The table lists band gap, volume per atom and maximum zone-centre phonon frequency without LO shift for 6 crystals that contain selenium. I calculated every value with vdW-DF-cx, running VASP.

| crystal | band gap (eV) | volume per atom (Å³) | max. phonon at Γ, no LO shift (cm⁻¹) |
|---|---|---|---|
| InSe (rock salt) | 0.0 | 24.85 | 101.6 |
| MgSe (wurtzite) | 2.6 | 26.41 | 289.8 |
| WSe2 (P6_3/mmc) | 0.9 | 20.20 | 304.0 |
| GaInSe2 (P4/mmm) | 0.0 | 22.78 | 155.4 |
| HgSe (zinc blende) | 0.0 | 29.42 | 123.8 |
| SiSe2 (CdI2 type) | 0.3 | 21.32 | 460.6 |

Where the band gap is larger, the maximum zone-centre phonon frequency without LO shift tends to be higher too. MgSe doesn't follow this. Its band gap is larger than that of SiSe2 (2.6 eV against 0.3 eV), yet its maximum zone-centre phonon frequency without LO shift, 289.8 cm⁻¹, is lower than the 460.6 cm⁻¹ of SiSe2.